# Minimum direct gap, surface energy, electron affinity and mean nearest-neighbour distance of films with (11-20) faces

Listed: 10 films with (11-20) faces, with their minimum direct gap, surface energy, electron affinity and mean nearest-neighbour distance from PBE calculations in VASP 6.6.1.

\begin{tabular}{lrrrrrr}
\hline
crystal & crystal structure & film & minimum direct gap (eV) & surface energy (J/m²) & electron affinity (eV) & mean nearest-neighbour distance (Å) \\
\hline
AlBN2(11-20) & P3m1 & 8.6 Å & 2.674 & 0.86 & 2.45 & 1.60 \\
Si3SnC4(11-20) & R3m & 6.4 Å & 0.681 & 2.07 & 4.69 & 1.86 \\
TiSiC2(11-20) & P3m1 & 9.7 Å & 0.951 & 1.81 & 3.27 & 1.89 \\
InAlN2(11-20) & P3m1 & 8.3 Å & 0.924 & 1.29 & 4.33 & 1.93 \\
Zn2CdO3(11-20) & P3m1 & 6.7 Å & 0.998 & 0.66 & 4.80 & 1.96 \\
Al2PN(11-20) & P3m1 & 8.7 Å & 1.116 & 0.28 & 3.95 & 1.99 \\
Zn2TeSe(11-20) & P3m1 & 6.3 Å & 2.053 & 0.21 & 3.60 & 2.48 \\
MgZnTe2(11-20) & P3m1 & 6.7 Å & 2.285 & 0.25 & 3.31 & 2.67 \\
ZnCdTe2(11-20) & P3m1 & 6.8 Å & 1.901 & 0.17 & 3.60 & 2.68 \\
SrPbTe2(11-20) & R-3m & 9.4 Å & 1.773 & 0.37 & 3.03 & 3.12 \\
\hline
\end{tabular}

Minimum direct gap and surface energy mostly run opposite: a larger minimum direct gap usually means a lower surface energy. Counterexample: AlBN2(11-20) and Al2PN(11-20). Minimum direct gap: 2.674 eV and 1.116 eV. Surface energy: 0.86 J/m² and 0.28 J/m². So AlBN2(11-20) has the larger minimum direct gap and yet the higher surface energy. A further counterexample is MgZnTe2(11-20) compared with ZnCdTe2(11-20). Its minimum direct gap is larger (2.285 eV against 1.901 eV), and its surface energy is nevertheless higher (0.25 J/m² against 0.17 J/m²). Average minimum direct gap of the 4 crystals that contain tellurium: 2.003 eV. Of the others: 1.224 eV.